In this exercise we work with 7 crystals that contain tungsten, whose elastic constant C11 and bulk modulus were computed at the PET-MAD-S 1.6 level in UPET 0.3.1.

| crystal | C11 (GPa) | bulk modulus (GPa) |
|---|---|---|
| Ti3Cu2W (P4/mmm) | 164.67 | 135.10 |
| TaNb2W (Heusler) | 191.15 | 149.15 |
| Ta2Nb2WC5 (R-3m) | 428.40 | 254.78 |
| TiAlIrW (F-43m) | 239.25 | 209.19 |
| TiNb3WC5 (R3m) | 451.12 | 264.14 |
| HfW2MoN4 (P3m1) | 483.32 | 313.77 |
| W2MoN3 (P-62m) | 505.80 | 325.17 |

If the rows are ranked by elastic constant C11 and then by bulk modulus, the two rankings are identical. The elastic constant C11 ranges from 164.67 GPa for Ti3Cu2W up to 505.80 GPa for W2MoN3.